# Calculated band gap and ionisation energy of single layers

For this entry we calculated the band gap and ionisation energy of 11 single layers, using PBE as implemented in Quantum ESPRESSO 7.5. Keep in mind that the geometries were taken from an LDA relaxation done beforehand.

| crystal | band gap (eV) | ionisation energy (eV) |
|---|---|---|
| MoS2 | 1.9 | 5.909 |
| TiO2 | 2.9 | 8.321 |
| TiPbBr6 | 1.5 | 6.555 |
| GaSBr | 1.5 | 6.209 |
| BiSbSe3 | 0.6 | 5.474 |
| SnSe2 | 0.8 | 5.910 |
| MnSnP2S6 | 0.9 | 5.236 |
| MnSnP2Se6 | 0.7 | 4.770 |
| BiSbTe3 | 0.8 | 5.051 |
| MnSnP2Se4S2 | 0.7 | 4.852 |
| NbReW2S8 | 1.8 | 5.799 |

On the whole, the band gap goes up as the ionisation energy goes up. Expect some exceptions. For TiPbBr6 and MoS2 the rule breaks down. The ionisation energy is 6.555 eV for TiPbBr6 and 5.909 eV for MoS2, while the band gap is 1.5 eV for TiPbBr6 and 1.9 eV for MoS2, so the band gap of TiPbBr6 is smaller. No crystal in the table has an ionisation energy above that of TiO2 (8.321 eV) or below that of MnSnP2Se6 (4.770 eV).